**Volume per atom and density of crystals that contain hafnium**

For 10 crystals that contain hafnium, the volume per atom and density were calculated with PET-MAD-S 1.6. The calculations were run in UPET, and the results are collected in the table below. Such calculations do not establish that the crystals can be made. Some of them have been described only on paper.

| crystal | structure | volume per atom (Å³) | density (g/cm³) |
|---|---|---|---|
| HfTiZn2Cu4Se8 | C2 | 22.423 | 5.8 |
| SrCaZrHfO6 | F-43m | 13.892 | 5.9 |
| HfTiO4 | Cmmm | 11.458 | 7.0 |
| HfTiO4 | P2_1/c | 11.448 | 7.0 |
| HfSn3O8 | I-42m | 11.365 | 8.1 |
| Zr3HfC3N | Immm | 12.728 | 8.2 |
| HfTiNbN3 | P3m1 | 10.699 | 9.3 |
| Hf5Nb3C8 | P4/mmm | 12.003 | 11.0 |
| Hf3Ru3As2P | P-6 | 15.674 | 12.0 |
| Hf2Ge | I4/mcm | 19.106 | 12.4 |

- No clear trend connects the volume per atom with the density here.
- Density equals mean atomic mass over volume per atom. The mass is taken in u and the volume in Å³. The factor 1.6605 then converts the quotient to g/cm³.
- The volume per atom ranges from 10.699 Å³ for HfTiNbN3 to 22.423 Å³ for HfTiZn2Cu4Se8.